Calculated with CHGNet 0.3.0 in the chgnet package: mean nearest-neighbour distance and density of 8 crystals that contain cadmium. Mean atomic mass is a property of the formula, not a result of these runs.

| crystal | mean atomic mass (u) | mean nearest-neighbour distance (Å) | density (g/cm³) |
|---|---|---|---|
| CdSnO2 (P4/mmm) | 65.78 | 2.472 | 7.146 |
| Zn3CdO4 (Pm) | 46.57 | 2.020 | 5.737 |
| ZnCdTe2 (P3m1) | 108.25 | 2.730 | 5.504 |
| Cd5Te3Se2 (I-4m2) | 110.28 | 2.769 | 5.439 |
| Mg2Cd3Te5 (I-4m2) | 102.38 | 2.837 | 4.793 |
| CdS (P6_3mc) | 72.23 | 2.572 | 4.577 |
| V2CdO6 (C2/m) | 34.48 | 1.802 | 3.942 |
| MgCdSeS (P3m1) | 61.94 | 2.544 | 3.865 |

The density ranges from 3.865 g/cm³ for MgCdSeS to 7.146 g/cm³ for CdSnO2. No clear link between density and mean atomic mass appears here.